## Mean nearest-neighbour distance and surface energy across films with (100) faces

Here we have 13 films with (100) faces. For each one, the mean nearest-neighbour distance and surface energy were calculated with PET-MAD-S 1.6 in UPET.

```
crystal           crystal structure    film  mean nearest-neighbour distance (Å)  surface energy (J/m²)
PtIrSi2(100)                 Pmn2_1   3.5 Å                                2.363                   1.48
In(100)                      I4/mmm   5.0 Å                                3.298                   0.48
Si2GeC(100)                  Pmn2_1   8.2 Å                                1.990                   0.69
GaInSbAs(100)                  Pmm2  15.3 Å                                2.595                   0.48
In3As2N(100)                  I-4m2   6.1 Å                                2.385                   0.68
KCuS2(100)                     Cmcm  10.8 Å                                2.436                   0.23
NbNi3(100)                     Pmmn   6.3 Å                                2.492                   2.45
ZrO2(100)                  P4_2/nmc   9.0 Å                                2.057                   1.67
Al5As4P(100)                   Imm2   6.0 Å                                2.400                   0.90
ZrSiS(100)                   P4/nmm   3.5 Å                                2.460                   1.02
ZrTa2(100)                   I4/mmm   6.7 Å                                2.780                   2.27
Mg2Zn2HgSe5(100)              I-4m2   6.2 Å                                2.480                   0.47
TiAl2(100)                     Cmmm   3.9 Å                                2.720                   1.83
```

Put the surface energy next to the mean nearest-neighbour distance. No clear pattern shows up in this set. In the table, In(100) has the largest mean nearest-neighbour distance. That value is 3.298 Å. At the other end sits Si2GeC(100), with 1.990 Å.